## Crystals that contain oxygen: band gaps

The table below lists the band gaps of 10 crystals that contain oxygen, calculated with revPBE in GPAW. Structural relaxation was done beforehand, with PBEsol. Note the mean atomic mass column: it comes straight from the formula rather than from the calculations.

| crystal | structure | mean atomic mass (u) | band gap (eV) |
|---|---|---|---|
| Ba2Ca2CdPd3O8 | P4/mmm | 57 | 0.0 |
| Mg3ZnO4 | Pm-3m | 25 | 2.4 |
| TaSeO | Pmn2_1 | 92 | 0.0 |
| SiGeO4 | P321 | 27 | 4.0 |
| SrTi2SnO6 | P4mm | 40 | 1.3 |
| Ta2O5 | C2/m | 63 | 3.3 |
| Si2N2O | Cmc2_1 | 20 | 5.3 |
| ZrHfNb2O8 | Pm | 49 | 0.0 |
| SiO2 | P6_222 | 20 | 5.9 |
| SnO2 | P3_221 | 50 | 1.9 |

The mean band gap is 5.1 eV among the 3 crystals that contain silicon and 1.3 eV among the remainder. The band gap and the mean atomic mass broadly move in opposite directions. A crystal with a larger band gap will usually have a lower mean atomic mass, though not always. Compare Ta2O5 with SrTi2SnO6: Ta2O5 has the larger band gap (3.3 eV against 1.3 eV) but the higher mean atomic mass (63 u against 40 u).